### Tellurium-doped crystals compared by gap between filled and empty levels and substitution energy

The following table collects calculated gap between filled and empty levels and substitution energy for 15 tellurium-doped crystals. We obtain them with r2SCAN+rVV10 in the unnamed plane-wave code.

| crystal | crystal structure | defect | gap between filled and empty levels (eV) | substitution energy (eV) |
|---|---|---|---|---|
| HfO2 | P4_2/nmc | Te-doped, cell of 48 atoms | 3.815 | 9.4 |
| GaN | wurtzite | Te-doped, cell of 36 atoms | 0.000 | 7.1 |
| GeO2 | rutile | Te-doped, cell of 24 atoms | 0.952 | 5.0 |
| ZnS | zinc blende | Te-doped, cell of 32 atoms | 1.555 | 4.2 |
| GaCuSe2 | I-42d | Te-doped, cell of 32 atoms | 0.000 | 3.3 |
| BiFeO3 | R3c | Te-doped, cell of 30 atoms | 0.000 | 2.1 |
| SnS2 | P6_3mc | Te-doped, cell of 54 atoms | 1.111 | 1.9 |
| GaP | zinc blende | Te-doped, cell of 54 atoms | 0.000 | 1.8 |
| BiAs2S4 | P1 | Te-doped, cell of 28 atoms | 0.000 | 1.8 |
| ThSeO | P4/nmm | Te-doped, cell of 24 atoms | 1.062 | 1.3 |
| GeS2 | P4_2/nmc | Te-doped, cell of 24 atoms | 0.624 | 1.0 |
| ScZrAgSe4 | Imma | Te-doped, cell of 56 atoms | 0.437 | 0.9 |
| Ga3Se2S | P3m1 | Te-doped, cell of 36 atoms | 1.341 | 0.8 |
| CdSe | rock salt | Te-doped, cell of 54 atoms | 0.000 | 0.7 |
| InSe | P6_3/mmc | Te-doped, cell of 32 atoms | 0.872 | 0.5 |

The substitution energy ranges from 0.5 eV for Te-doped InSe to 9.4 eV for Te-doped HfO2. The gap between filled and empty levels does not follow the substitution energy in any clear way here. The defects are neutral, and their energies refer to atoms exchanged with the pure elements.